For 7 sheets that contain magnesium, the following table gives the band gap, electron affinity and ionisation energy. These values come from calculations with HSE06, carried out in VASP. Before these calculations, the crystal structures had been relaxed with a different method, namely PBE+D3(BJ).

<table>
<tr><th>crystal</th><th>form</th><th>band gap (eV)</th><th>electron affinity (eV)</th><th>ionisation energy (eV)</th></tr>
<tr><td>MgBr2</td><td>single layer</td><td>6.06</td><td>2.1</td><td>8.18</td></tr>
<tr><td>MgZnCl4</td><td>3 layers</td><td>5.92</td><td>3.0</td><td>8.91</td></tr>
<tr><td>MgCdCl4</td><td>3 layers</td><td>5.46</td><td>3.4</td><td>8.84</td></tr>
<tr><td>MgI2</td><td>parallel, I over I</td><td>4.50</td><td>2.5</td><td>7.00</td></tr>
<tr><td>MgZnH4O4</td><td>3 layers</td><td>4.04</td><td>1.1</td><td>5.14</td></tr>
<tr><td>MgGeBr6</td><td>single layer</td><td>2.62</td><td>5.3</td><td>7.94</td></tr>
<tr><td>MgSbSe3</td><td>3 layers</td><td>1.67</td><td>4.7</td><td>6.42</td></tr>
</table>

Of all the crystals in the table, MgBr2 has the largest band gap, at 6.06 eV, whereas MgSbSe3 has the smallest band gap, at 1.67 eV. A general trend links the two properties, in that a higher ionisation energy usually comes with a larger band gap. MgZnCl4 and MgBr2 run against this tendency. MgZnCl4 has the higher ionisation energy (8.91 eV against 8.18 eV), while its band gap of 5.92 eV is smaller than the 6.06 eV of MgBr2.